### Memo on mean nearest-neighbour distance and density of crystals of space group P-4m2

The table below lists the mean nearest-neighbour distance and density of 12 crystals of space group P-4m2, which I calculated with PBE in Quantum ESPRESSO. Mean atomic masses are taken from the formulas, not from the calculations.

```
crystal,mean atomic mass (u),mean nearest-neighbour distance (Å),density (g/cm³)
Na4Tl3Cu,96.08,3.15,6.3
Zr2In3Au3,139.73,3.04,11.3
MgZnS2,38.45,2.39,3.0
CsHfCuN2,80.59,2.33,6.7
In2PN,68.66,2.32,5.5
Ga2SbN,68.80,2.23,5.8
BSbP2,48.63,2.21,4.4
Be2SeS,32.26,2.16,3.4
Hf3Ti5N8,55.43,2.15,8.8
KLiTiN2,24.38,2.15,2.6
B2SbP,43.59,2.08,4.9
ZnCuO2,40.23,1.99,5.5
```

Mean atomic mass and density broadly move together. Most crystals with a higher mean atomic mass also have a higher density. Not every crystal fits. Compared with Hf3Ti5N8, Na4Tl3Cu has a higher mean atomic mass (96.08 u versus 55.43 u) but a lower density (6.3 g/cm³ versus 8.8 g/cm³). The volume per atom of Na4Tl3Cu is 25.21 Å³, while that of Hf3Ti5N8 is 10.51 Å³. This is why Na4Tl3Cu is less dense than Hf3Ti5N8 despite its heavier atoms. The density ranges from 2.6 g/cm³ for KLiTiN2 to 11.3 g/cm³ for Zr2In3Au3.

PBE usually gives volumes slightly larger than measured, and so densities slightly too low.